For 11 crystals that contain hafnium, the minimum direct gaps were calculated with SCAN using VASP. The results are collected in the following table. All calculations were performed on structures that had been relaxed beforehand with PBE. Mean atomic masses are included for reference. They follow from the formula and are not outputs of the calculations.

```
crystal    structure  mean atomic mass (u)  minimum direct gap (eV)
ZrHfO4          Pban                 55.62                    4.836
HfO2            Pnma                 70.16                    3.852
ZrHfO4         P-4m2                 55.62                    4.848
HfTi3O8        P-4m2                 37.51                    2.632
HfTiPb2O6     P4/mmm                 73.68                    2.072
ZrHf3O8         Pmm2                 62.89                    4.990
SrHfO3        I4/mcm                 62.82                    4.576
ZrHfO4         I-4m2                 55.62                    4.775
BaCaHf2O6       P4mm                 63.04                    4.289
ZrHf3O8        P-4m2                 62.89                    4.865
HfTi3O8         C2/m                 37.51                    2.236
```

The largest minimum direct gap in the table belongs to ZrHf3O8 (Pmm2) (4.990 eV), the smallest to HfTiPb2O6 (2.072 eV). The mean atomic mass and the minimum direct gap do not appear to be related in any systematic way here. The 3 crystals that contain titanium have a mean minimum direct gap of 2.313 eV, compared with 4.629 eV for the remaining ones.